## Density of states near the Fermi level and work function computed for films with (010) faces that contain germanium

For 17 films with (010) faces that contain germanium I have put together the density of states near the Fermi level and work function below. None of these numbers are measured. They come from r2SCAN calculations run in the unnamed plane-wave code. Before these calculations, the structures were relaxed with PBE, which is a different method from the one used for the values here.

```
crystal             crystal structure                     film  DOS within 0.2 eV of the Fermi level (states/eV per atom)  work function (eV)
Si3Ge4SnPbC(010)                   Cm                    7.8 Å                                                      0.254                4.35
SiGe2Pb(010)                       Cm                    6.3 Å                                                      0.295                4.29
Na2Au2GePb(010)                    Cm                    9.3 Å                                                      0.313                3.71
PdPtSiGe(010)                  Pmc2_1                   18.5 Å                                                      0.382                4.74
Si3Ge4Sn2C(010)                  Imm2                    6.0 Å                                                      0.384                4.91
Pt2SiGe(010)                   Pmc2_1                   12.2 Å                                                      0.410                4.68
Ni4Si2GeSn(010)                     –  12 Å, Sn at the surface                                                      0.411                4.18
W2MoSi4Ge2(010)                  Imm2                   14.7 Å                                                      0.469                4.95
VNi2Pd2Si2Ge(010)                   –   12 Å, V at the surface                                                      0.470                3.87
Ni2SiGe(010)                   P2_1/m                    5.1 Å                                                      0.475                4.61
Ni2Pd2PtSi2Ge(010)                  –  12 Å, Pt at the surface                                                      0.495                4.93
TaNi4Si2Ge(010)                     –  12 Å, Ta at the surface                                                      0.530                4.47
WSiGe(010)                       Pmmn                   12.1 Å                                                      0.541                4.60
NiPtSiGe(010)                  P2_1/m                    5.4 Å                                                      0.549                4.79
WMoSi2Ge2(010)                     Cm                    9.8 Å                                                      0.561                4.84
TiNbGe4(010)                     Amm2                    5.6 Å                                                      0.732                4.56
Ti2SiGe(010)                     C2/m                    5.5 Å                                                      0.859                4.14
```

In this table the density of states near the Fermi level and the work function show no clear relation to each other.